**Table of elastic constant C33 and transverse speed of sound for crystals of space group R3c**

This table holds calculated elastic constant C33 and transverse speed of sound for 18 crystals of space group R3c. The method was PET-OMat-S, run in UPET.

| crystal | C33 (GPa) | transverse speed of sound (km/s) |
|---|---|---|
| MgSiO3 | 348 | 5.92 |
| ZnSiO3 | 371 | 5.01 |
| ScAlO3 | 245 | 4.95 |
| TiAlO3 | 277 | 4.59 |
| CrCoO3 | 302 | 4.56 |
| MgTiO3 | 237 | 4.43 |
| MnGeO3 | 255 | 4.01 |
| Zr3CN | 319 | 3.81 |
| CoSnO3 | 226 | 3.36 |
| AlGaS3 | 154 | 3.27 |
| NaNbO3 | 171 | 3.18 |
| TiInO3 | 128 | 2.93 |
| MnPtO3 | 163 | 2.56 |
| RuBiO3 | 138 | 2.37 |
| Cu3PS3 | 51 | 2.21 |
| K3NbSe4 | 24 | 1.56 |
| Ag3BiS3 | 20 | 1.09 |
| Au3PS3 | 37 | 1.00 |

The transverse speed of sound tends to follow the elastic constant C33. It is mostly higher where the elastic constant C33 is higher. Check Zr3CN and ScAlO3 for yourself. Zr3CN has the higher elastic constant C33 (319 GPa, against 245 GPa for ScAlO3), yet its transverse speed of sound (3.81 km/s) is lower than that of ScAlO3 (4.95 km/s).

Split the table in two. The 4 crystals that contain sulfur average 1.89 km/s in transverse speed of sound. The others average 3.80 km/s. The transverse speed of sound is highest for MgSiO3 and lowest for Au3PS3. The values are 5.92 km/s and 1.00 km/s.